For each of 12 crystals that contain oxygen, the volume per atom, elastic constant C11 and shear modulus given in the table were obtained from MACE-MPA-0 calculations carried out with MACE 0.3.16.

| crystal | volume per atom (Å³) | C11 (GPa) | shear modulus (GPa) |
|---|---|---|---|
| SnO2 (I-42d) | 22.94 | 43.9 | 9.32 |
| NaLi3Nb2Sb2O12 (R3) | 11.27 | 228.7 | 85.33 |
| Sc4CuAg3O8 (R-3m) | 14.01 | 187.9 | 34.54 |
| Zn2GeO4 (I-42d) | 12.65 | 141.9 | 38.54 |
| Ti4O (Pm-3m) | 13.84 | 179.5 | 51.71 |
| Sr2TiSnO6 (P4/mmm) | 13.01 | 281.4 | 92.80 |
| TiAlRuBiO6 (R3) | 11.51 | 241.8 | 41.26 |
| LaSc2TiO6 (R3) | 12.65 | 221.1 | 50.09 |
| ScFeBi2O6 (R-3) | 13.66 | 221.2 | 51.53 |
| BaCa3O (Pm-3m) | 30.05 | 26.6 | 7.83 |
| Ba3Zr2TiO9 (P-3m1) | 14.62 | 267.9 | 87.01 |
| LiNbAgBiO6 (R3) | 12.84 | 166.7 | 46.59 |

- A positive relation between elastic constant C11 and shear modulus is apparent. Crystals whose elastic constant C11 is higher generally have a higher shear modulus, though not in every case.
- An exception is TiAlRuBiO6. Its elastic constant C11 (241.8 GPa) is higher than that of Ti4O (179.5 GPa), yet its shear modulus, 41.26 GPa, is lower than the 51.71 GPa of Ti4O.
- Among the crystals in the table, Sr2TiSnO6 has the highest shear modulus, at 92.80 GPa, and BaCa3O has the lowest shear modulus, at 7.83 GPa.
- Crystals that contain titanium, 5 in number, show a mean shear modulus of 64.57 GPa, while the others show 39.10 GPa.